## A computational survey of densities in crystals of space group P-3m1 that contain oxygen

We report the densities of 15 crystals of space group P-3m1 that contain oxygen, calculated at the PBE level with the unnamed code. The column for mean atomic mass is taken from the formula and is not a result of the calculations. As is usual for PBE, the computed volumes are slightly too large and the densities correspondingly slightly too low.

```
crystal	mean atomic mass (u)	density (g/cm³)
Pb3O2	131	10.42
Hf4N2O	108	13.32
La2Y2O	94	5.81
Cd2HgO3	79	9.35
Cd2Cu2O	74	8.04
Ti2BiO3	59	5.72
Zn6O	58	6.90
RbZrO2	52	5.53
Si2PbO3	52	4.72
ZrSi2O6	27	4.89
Mg5ZnO6	24	4.03
Mg5O	23	2.08
AlO	21	2.40
Mg3O2	21	2.90
LiAl2O3	18	2.07
```

Across the table, the density spans from 2.07 g/cm³ in LiAl2O3 up to 13.32 g/cm³ in Hf4N2O. On the whole, the data show a positive tendency, with a higher mean atomic mass mostly found alongside a higher density. Comparing Cd2Cu2O with La2Y2O illustrates a departure from the trend. With a density of 8.04 g/cm³ against 5.81 g/cm³, Cd2Cu2O might be expected to follow the pattern, yet its mean atomic mass of 74 u is lower than the 94 u found for La2Y2O. The lower density of La2Y2O relative to Cd2Cu2O, despite its heavier atoms, arises entirely from its larger volume per atom (26.96 Å³ against 15.19 Å³). A mean density of 3.00 g/cm³ is obtained for the 3 crystals that contain magnesium, as opposed to 6.60 g/cm³ for the rest of the set.